Work function, density of states near the Fermi level and maximum atomic spin moment of films that contain nickel

The table lists the work function, density of states near the Fermi level and maximum atomic spin moment of 8 films that contain nickel. All values were calculated with PBEsol in SIESTA. The atomic positions and cells had already been relaxed with PBE.

| crystal | crystal structure | film | work function (eV) | DOS within 0.2 eV of the Fermi level (states/eV per atom) | max. spin moment of an atom (μB) |
|---|---|---|---|---|---|
| MnFeNi2(100) | I-4m2 | 7.1 Å | 3.982 | 1.010 | 3.99 |
| MnNiSb(110) | half-Heusler | 8.3 Å | 4.238 | 0.338 | 4.10 |
| MnInNi2(110) | Heusler | 4.3 Å | 4.280 | 0.672 | 3.95 |
| Ni3Pd2(001) | Immm | 13.5 Å | 4.586 | 1.792 | 0.81 |
| MnNi6Pt(111) | – | 8 Å, Mn at the surface | 4.704 | 1.330 | 3.80 |
| FeNi(101) | P4/mmm | 4.1 Å | 4.749 | 1.140 | 2.99 |
| Ni3Pt(111) | – | 8 Å, Pt at the surface | 5.080 | 1.722 | 0.79 |
| NiPt(100) | C2/m | 4.4 Å | 5.303 | 1.916 | 0.88 |

As a rule, the maximum atomic spin moment is smaller in the crystals whose density of states near the Fermi level is higher. The rule is not strict. Not every pair follows the trend. Take NiPt(100) and Ni3Pt(111), with a density of states near the Fermi level of 1.916 states/eV per atom and 1.722 states/eV per atom. The maximum atomic spin moment values are 0.88 μB and 0.79 μB. So the maximum atomic spin moment of NiPt(100) is larger, against the trend. NiPt(100) has the highest density of states near the Fermi level in the table, 1.916 states/eV per atom. The lowest density of states near the Fermi level belongs to MnNiSb(110), with 0.338 states/eV per atom. Now group the crystals. Those that contain manganese number 4. Their density of states near the Fermi level averages 0.838 states/eV per atom, against 1.643 states/eV per atom for the others.